This brief covers 11 crystals that contain molybdenum. Their density, formation energy and volume per atom, as listed in the table, were calculated with PET-OMat-S+D3(BJ) in UPET. Mean atomic mass is included as a quantity fixed by the formula, independent of the calculations.

```
crystal           density (g/cm³)  mean atomic mass (u)  formation energy (eV/atom)  volume per atom (Å³)
W3MoSe4S4 (Pm)               8.05                 90.97                       −0.78                18.773
Mo2Se3S (P-3m1)              6.67                 76.81                       −0.76                19.137
Mo2Se3S (P-6m2)              6.66                 76.81                       −0.76                19.154
Mo4Te3SeS4 (Pm)              6.52                 81.15                       −0.69                20.653
MoTeSe (P3m1)                7.65                100.84                       −0.46                21.901
Mo2TeSe3 (P3m1)              7.40                 92.74                       −0.56                20.815
W3MoTe2Se5S (Pm)             8.81                110.80                       −0.50                20.892
W3MoTe2Se6 (Pm)              8.97                114.71                       −0.46                21.231
Mo2SeS3 (Pm)                 5.64                 61.18                       −0.93                18.005
W3MoTeSe4S3 (Pm)             8.40                 98.93                       −0.67                19.558
MoSeS (P-6m2)                6.18                 68.99                       −0.84                18.545
```

The largest volume per atom in the table belongs to MoTeSe (21.901 Å³). The smallest belongs to Mo2SeS3 (18.005 Å³). Crystals with a higher formation energy tend to have a larger volume per atom as well. The tendency does not hold for W3MoTeSe4S3 compared with Mo4Te3SeS4. Although the formation energy of W3MoTeSe4S3 is higher, −0.67 eV/atom as opposed to −0.69 eV/atom, its volume per atom of 19.558 Å³ is smaller than the 20.653 Å³ of Mo4Te3SeS4. Averaged over the 6 crystals that contain tellurium, the volume per atom is 20.842 Å³. For the remaining crystals the mean is 18.723 Å³.